Minimum direct gap and effective hole mass across crystals of three elements

Calculations with WC in PySCF supplied the minimum direct gap and effective hole mass for the 11 crystals of three elements listed here. The crystal structures used here had previously been relaxed with PBEsol. The mean atomic mass is included for reference. It depends only on the formula and not on any calculation.

```
crystal,minimum direct gap (eV),mean atomic mass (u),hole mass (mₑ)
TiSnO3 (P4mm),2.1,42.9,0.5
Tl3AsS3 (R3m),0.6,112.0,0.4
Rb4Br3Cl (Im-3m),4.2,77.1,1.1
ZrPtGe (half-Heusler),1.9,119.6,0.4
In4SeS3 (Pm),1.3,79.3,0.3
Cd2SeS (P-4m2),0.6,84.0,0.2
Cs2PtCl6 (Fm-3m),2.0,74.8,3.3
InTl2I3 (Cmmm),1.2,150.7,0.3
VCoSi (half-Heusler),1.0,46.0,0.7
K4Br3Cl (Im-3m),4.2,53.9,1.0
HfPtGe (half-Heusler),1.4,148.7,0.3
```

There is a general tendency for the effective hole mass to be larger where the minimum direct gap is larger. One departure from the rule concerns HfPtGe and VCoSi. Although HfPtGe has the larger minimum direct gap (1.4 eV, compared with 1.0 eV), its effective hole mass of 0.3 mₑ is smaller than the 0.7 mₑ of VCoSi. For the 3 members of the table that contain chlorine, the mean effective hole mass comes to 1.8 mₑ. The other crystals reach a mean of 0.4 mₑ. The effective hole mass ranges from 0.2 mₑ for Cd2SeS to 3.3 mₑ for Cs2PtCl6.